## Values of outward shift of the neighbours, maximum shift of a host atom and gap between filled and empty levels in point defects in crystals that contain tungsten

Calculations with rVV10 in the unnamed code supplied the outward shift of the neighbours, maximum shift of a host atom and gap between filled and empty levels of the 12 point defects in crystals that contain tungsten shown in the table.

```
crystal     crystal structure                                                           defect  mean outward shift of neighbours (Å)  max. shift of a host atom (Å)  gap between filled and empty levels (eV)
WMoSe3S                Pmn2_1                               Mo-on-S antisite, cell of 24 atoms                                −0.045                           0.07                                     0.000
W3MoTe4Se4                 Pm  Mo-on-W antisite (next to 2 Se, 4 Te and 2 W), cell of 24 atoms                                −0.001                           0.01                                     0.000
WMoTe2S2                P-6m2                               Te-on-W antisite, cell of 24 atoms                                 0.148                           0.15                                     0.000
WTeS                    P-6m2                       W vacancy (next to 6 Te), cell of 35 atoms                                −0.085                           0.11                                     0.000
WSe2                 P6_3/mmc                               W-on-Se antisite, cell of 24 atoms                                −0.152                           0.16                                     0.000
W4Te7Se                  P3m1                        W vacancy (site 4 of 4), cell of 35 atoms                                 0.024                           0.21                                     0.000
W4Se7S                     Pm                        W vacancy (site 2 of 4), cell of 23 atoms                                 0.009                           0.44                                     0.119
W2Mo2TeS7                  Cm                        S vacancy (site 2 of 7), cell of 23 atoms                                −0.032                           0.04                                     0.132
WMo3Te5S3                  Cm                       Mo vacancy (site 3 of 3), cell of 23 atoms                                −0.128                           1.88                                     0.142
WMo3S8                   Imm2                        S vacancy (site 2 of 4), cell of 23 atoms                                −0.027                           0.04                                     0.196
WMoTe4                   C2/m                       Te vacancy (site 3 of 4), cell of 23 atoms                                −0.163                           0.21                                     0.347
WMo3Te8                 P-6m2                 W-on-Mo antisite (site 2 of 2), cell of 36 atoms                                 0.002                           0.00                                     0.706
```

The maximum shift of a host atom ranges from 0.00 Å for the W-on-Mo antisite in WMo3Te8 to 1.88 Å for the Mo vacancy in WMo3Te5S3. The outward shift of the neighbours does not follow the maximum shift of a host atom in any evident manner here.